Crystals that contain tin: mean nearest-neighbour distance and band gap

The following values are calculated, not measured: mean nearest-neighbour distance and band gap for 7 crystals that contain tin, obtained with HSE12s in VASP. The mean atomic mass follows from the formula alone and was not calculated.

<table>
<tr><th>crystal</th><th>mean nearest-neighbour distance (Å)</th><th>mean atomic mass (u)</th><th>band gap (eV)</th></tr>
<tr><td>SnPbO3 (R3m)</td><td>2.10</td><td>74.8</td><td>3.0</td></tr>
<tr><td>Zn2GeSnP4 (I-4)</td><td>2.37</td><td>55.7</td><td>2.0</td></tr>
<tr><td>ZnBeGeSnP4 (I-4)</td><td>2.28</td><td>48.7</td><td>1.8</td></tr>
<tr><td>Be2GeSnP4 (I-4)</td><td>2.23</td><td>41.7</td><td>1.6</td></tr>
<tr><td>ZnSnAs2 (I-42d)</td><td>2.51</td><td>83.5</td><td>0.8</td></tr>
<tr><td>ZrPdSn (half-Heusler)</td><td>2.74</td><td>105.5</td><td>0.5</td></tr>
<tr><td>HfPdSn (half-Heusler)</td><td>2.72</td><td>134.5</td><td>0.4</td></tr>
</table>

Of the crystals listed, SnPbO3 has the largest band gap, at 3.0 eV, while HfPdSn has the smallest, at 0.4 eV. As a rule, though not without exceptions, a larger band gap goes together with a smaller mean nearest-neighbour distance in this table. This does not hold for Zn2GeSnP4 and Be2GeSnP4. Although the band gap of Zn2GeSnP4 is larger (2.0 eV compared with 1.6 eV), its mean nearest-neighbour distance is larger (2.37 Å compared with 2.23 Å).